Computed band gaps of selected crystals of two elements

For 9 crystals of two elements, the band gaps were calculated with ABINIT at the AM05 level and are given in the table. The calculations used crystal structures relaxed with PBE. Unlike the other columns, the mean atomic mass is not calculated but taken from the formula.

```json
[
  {"crystal": "MgF2", "structure": "rutile", "band gap (eV)": 6.885, "mean atomic mass (u)": 21},
  {"crystal": "MgF2", "structure": "Imma", "band gap (eV)": 6.660, "mean atomic mass (u)": 21},
  {"crystal": "MgF2", "structure": "fluorite", "band gap (eV)": 6.248, "mean atomic mass (u)": 21},
  {"crystal": "TiO2", "structure": "P3_221", "band gap (eV)": 3.340, "mean atomic mass (u)": 27},
  {"crystal": "GeO2", "structure": "P3_121", "band gap (eV)": 3.227, "mean atomic mass (u)": 35},
  {"crystal": "TiO2", "structure": "I4_1/amd", "band gap (eV)": 2.106, "mean atomic mass (u)": 27},
  {"crystal": "TiO2", "structure": "rutile", "band gap (eV)": 1.838, "mean atomic mass (u)": 27},
  {"crystal": "MoO3", "structure": "P4/nmm", "band gap (eV)": 0.000, "mean atomic mass (u)": 36},
  {"crystal": "CuPt", "structure": "P4/mmm", "band gap (eV)": 0.000, "mean atomic mass (u)": 129}
]
```

The 3 crystals that contain fluorine have a mean band gap of 6.598 eV. For the others, the mean is 1.752 eV. For most crystals in the table, a larger band gap corresponds to a lower mean atomic mass. This does not hold for GeO2 and TiO2 (rutile): GeO2 has the larger band gap of the two, 3.227 eV compared with 1.838 eV, while its mean atomic mass of 35 u is higher than the 27 u of TiO2 (rutile).